This table gives calculated band gap, effective hole mass and effective electron mass for 10 crystals that contain caesium. The method is mBJ, and the program is VASP 6.6.1. All calculations start from structures that had been relaxed with PBE. No calculation enters the mean atomic mass, which is fixed by the formula of each crystal.

| crystal | structure | band gap (eV) | mean atomic mass (u) | hole mass (mₑ) | electron mass (mₑ) |
|---|---|---|---|---|---|
| CsTlPb2F6 | R3 | 4.90 | 86.6 | 0.7 | 0.9 |
| CsLi3S2 | P-3m1 | 4.39 | 36.3 | 3.4 | 0.6 |
| CsLiAu2S2 | C2/m | 3.13 | 99.7 | 1.5 | 0.4 |
| CsAu3S2 | P-3m1 | 3.02 | 131.3 | 0.8 | 0.5 |
| Cs2GaBSe6 | P2_1 | 2.48 | 82.0 | 2.2 | 1.7 |
| Cs4Ga3BSe12 | P1 | 2.45 | 85.0 | 2.8 | 1.5 |
| Cs4GaB3Se12 | P1 | 2.36 | 79.1 | 2.3 | 2.7 |
| CsInTeSe | Fmmm | 2.13 | 113.6 | 0.8 | 0.5 |
| CsGaTeSe | Fmmm | 2.00 | 102.3 | 0.7 | 0.6 |
| CsBiO2 | R-3m | 1.63 | 93.5 | 2.0 | 0.4 |

The effective hole mass and the mean atomic mass tend to move in opposite directions: a larger effective hole mass usually comes with a lower mean atomic mass. The tendency does not hold for CsLiAu2S2 and CsTlPb2F6. The effective hole mass of CsLiAu2S2 is larger (1.5 mₑ against 0.7 mₑ), but its mean atomic mass is higher (99.7 u against 86.6 u). For the effective hole mass, the mean is 2.4 mₑ over the 3 crystals that contain boron and 1.4 mₑ over all others.